Survey of Grüneisen parameter, transverse speed of sound and heat capacity at 300 K across crystals that contain bismuth

This table gives the Grüneisen parameter, transverse speed of sound and heat capacity at 300 K of 17 crystals that contain bismuth. The values are results of calculations with PET-OMAD-S in UPET 0.3.1.

| crystal | Grüneisen parameter at 300 K | transverse speed of sound (km/s) | isobaric heat capacity at 300 K (J/(K·mol of atoms)) |
|---|---|---|---|
| Bi2SO2 (P-3m1) | 2.5 | 2.153 | 23.6 |
| CsBiSe2 (R-3m) | 1.9 | 1.583 | 25.5 |
| Sc4Bi3Sb (Pm-3m) | 1.8 | 2.179 | 24.5 |
| Sr2CaBiN (P4/mmm) | 1.8 | 2.665 | 24.2 |
| YNiBi (half-Heusler) | 1.8 | 2.424 | 24.5 |
| ScBi (rock salt) | 1.7 | 2.085 | 24.5 |
| NiBiSe (P2_13) | 1.7 | 2.079 | 24.4 |
| Li9BiSb2 (Immm) | 1.7 | 2.291 | 23.3 |
| YScNi2Bi2 (P-4m2) | 1.7 | 2.461 | 24.3 |
| TaSiBi (P4/nmm) | 1.6 | 2.435 | 23.4 |
| Y3ScNi4Bi4 (P-43m) | 1.6 | 2.425 | 24.3 |
| SrCa2BiN (P4/mmm) | 1.6 | 2.908 | 23.7 |
| BiAsO4 (I4_1/a) | 1.5 | 2.412 | 19.6 |
| ZrCoBi (half-Heusler) | 1.5 | 2.530 | 23.8 |
| K3Bi (P6_3/mmc) | 1.2 | 1.424 | 25.6 |
| Sr2CaBi2 (P-3m1) | 1.1 | 1.507 | 24.9 |
| KSnBi (P6_3mc) | 1.1 | 1.430 | 25.0 |

On the whole, the transverse speed of sound is lower where the heat capacity at 300 K is higher. This is a tendency, not a law. Compare Sr2CaBiN and BiAsO4. The heat capacity at 300 K of Sr2CaBiN is higher, at 24.2 J/(K·mol of atoms) against 19.6 J/(K·mol of atoms). Yet its transverse speed of sound is higher: 2.665 km/s against 2.412 km/s. YScNi2Bi2 and Li9BiSb2 also run against the tendency. With 24.3 J/(K·mol of atoms), the heat capacity at 300 K of YScNi2Bi2 is higher than the 23.3 J/(K·mol of atoms) of Li9BiSb2. The transverse speed of sound of YScNi2Bi2, at 2.461 km/s, is higher than that of Li9BiSb2, at 2.291 km/s. The crystals Bi2SO2 and SrCa2BiN have almost equal heat capacity at 300 K (23.6 J/(K·mol of atoms) and 23.7 J/(K·mol of atoms)). Yet their transverse speed of sound is clearly different (2.153 km/s and 2.908 km/s). The transverse speed of sound spans a range from 1.424 km/s for K3Bi to 2.908 km/s for SrCa2BiN.